Films that contain tin, computed band gap and mean nearest-neighbour distance

The table lists the band gap and mean nearest-neighbour distance of 6 films that contain tin, calculated with rev-vdW-DF2 in VASP 6.6.1.

| crystal | crystal structure | film | band gap (eV) | mean nearest-neighbour distance (Å) |
|---|---|---|---|---|
| Sn2TeSe(001) | – | 12 Å, Te at the surface | 0.00 | 2.92 |
| GeSnTe2(11-20) | – | 8 Å, Sn at the surface | 0.19 | 2.90 |
| SnPb2Se3(110) | – | 13 Å, Sn at the surface | 0.73 | 2.88 |
| SnSe(110) | rock salt | 12.6 Å | 0.43 | 2.82 |
| Sn2SeS(001) | – | 12 Å, S at the surface | 0.73 | 2.67 |
| CdSn2PbS4(110) | – | 12 Å, Cd at the surface | 0.00 | 2.66 |

Across these crystals, the mean nearest-neighbour distance does not follow the band gap in any clear way. Sn2TeSe(001) has the largest mean nearest-neighbour distance in the table (2.92 Å), and CdSn2PbS4(110) has the smallest mean nearest-neighbour distance (2.66 Å).